# Distance to the site's neighbours and change in volume per atom for antimony-doped crystals

Listed are 20 antimony-doped crystals with their distance to the site's neighbours and change in volume per atom, all computed at the rev-vdW-DF2 level in VASP.

```
crystal     crystal structure                                                                defect  mean distance to neighbours (Å)  change in volume (%)
Pt2Se3S                    Pm                                            Sb-doped, cell of 24 atoms                           2.6985                 3.356
NbSe2                   P-6m2                                            Sb-doped, cell of 36 atoms                           2.9118                 0.034
Hf2Se3S                    Pm                                            Sb-doped, cell of 24 atoms                           2.9028                −0.091
Mo4Te3SeS4               P3m1                                            Sb-doped, cell of 36 atoms                           2.7709                −0.626
ZrSe2               CdI2 type                                            Sb-doped, cell of 27 atoms                           2.7990                 0.362
GeSn2Se6                P-3m1                                            Sb-doped, cell of 36 atoms                           2.7606                 0.707
WMo3Te4S4                  Pm                                            Sb-doped, cell of 24 atoms                           2.8012                 4.050
CdGe2I6                 P-3m1                                            Sb-doped, cell of 36 atoms                           3.1286                 1.212
Pt4Se5S3                 P3m1                                            Sb-doped, cell of 36 atoms                           2.7314                 2.311
MoTeSe                  P-3m1                                            Sb-doped, cell of 24 atoms                           2.7357                 0.354
Ti2TeSe2S                P3m1                                            Sb-doped, cell of 24 atoms                           2.9150                 2.066
WMoSe4                  P-6m2  Sb-doped, +2.4% biaxial strain in the (0001) plane, cell of 24 atoms                           2.6899                −0.243
Al2TeSe                  P3m1                                            Sb-doped, cell of 32 atoms                           2.6536                −1.254
Mo4Se7S                    Pm                                            Sb-doped, cell of 24 atoms                           2.7829                 1.067
NbWTeSe3                 P3m1    Sb-doped, −1% biaxial strain in the (0001) plane, cell of 24 atoms                           2.7710                −0.279
Mo2Te3Se                 Pmm2                                            Sb-doped, cell of 24 atoms                           2.7769                −0.894
GeBi4Te7                P-3m1                                            Sb-doped, cell of 36 atoms                           3.1852                −0.831
HgS                    P3_221                                            Sb-doped, cell of 24 atoms                           2.5982                −2.921
MoSeS                   P-3m1                                            Sb-doped, cell of 36 atoms                           2.7721                 1.262
WMoTe2Se2                P3m1                                            Sb-doped, cell of 36 atoms                           2.7897                −0.427
```

No clear link between change in volume per atom and distance to the site's neighbours appears here. Of these crystals, Sb-doped WMo3Te4S4 has the largest change in volume per atom, at 4.050 %, and Sb-doped HgS the smallest change in volume per atom, at −2.921 %.